The table below lists the band gap and surface energy of 16 films that contain barium. All values were calculated with PBEsol in VASP.

```
crystal	crystal structure	film	band gap (eV)	surface energy (J/m²)
BaLa2ZrO6(001)	P2_1/c	9.0 Å	2.59	0.78
Ba2TaBiO6(010)	C2/m	12.1 Å	2.45	0.69
BaAl2Te4(100)	I422	16.9 Å	1.67	0.22
BaO(110)	rock salt	9.8 Å	1.44	0.89
Ba2PCl(11-20)	R-3m	4.6 Å	1.36	0.51
BaPCl(010)	Cc	4.7 Å	1.16	0.20
BaPbH6(11-20)	R-3m	7.2 Å	0.45	0.24
Ba2CuO3(001)	Immm	6.5 Å	0.00	0.45
BaCu4As2(10-10)	R-3m	6.0 Å	0.00	0.91
BaAgAs(11-20)	P6_3/mmc	6.8 Å	0.00	0.85
BaNi2As2(001)	C2/m	3.9 Å	0.00	0.77
BaLi2Ga2(100)	I4/mmm	9.9 Å	0.00	0.61
BaAl4(100)	I4/mmm	9.0 Å	0.00	0.90
Ba2Ag2CS(11-20)	P-6m2	6.4 Å	0.00	0.58
BaHfO2(11-20)	R3m	7.3 Å	0.00	0.15
BaMg2(10-10)	P6_3/mmc	5.7 Å	0.00	0.52
```

The surface energy ranged from 0.15 J/m² for BaHfO2(11-20) to 0.91 J/m² for BaCu4As2(10-10). The values in the table gave no indication that the surface energy depended on the band gap in a systematic way.